We calculated the band gaps of 8 crystals of two elements with optB86b-vdW, using VASP. The table collects the results. The crystal structures were relaxed beforehand with rVV10, a different method from the one used here. The column with the mean atomic mass needs no calculation. The formula fixes it.

| crystal | mean atomic mass (u) | band gap (eV) |
|---|---|---|
| PbI2 (R-3m) | 153.67 | 2.119 |
| BaI2 (R-3m) | 130.38 | 3.317 |
| SnI2 (R-3m) | 124.17 | 1.663 |
| CrBr3 (R-3) | 72.93 | 1.253 |
| SnS2 (P6_3mc) | 60.94 | 0.880 |
| CoCl2 (C2/m) | 43.28 | 0.231 |
| MnCl2 (R-3m) | 41.95 | 1.827 |
| BN (P-6m2) | 12.41 | 4.320 |

The band gap ranges from 0.231 eV for CoCl2 up to 4.320 eV for BN. Knowing the band gap of a crystal in this table tells us little about its mean atomic mass.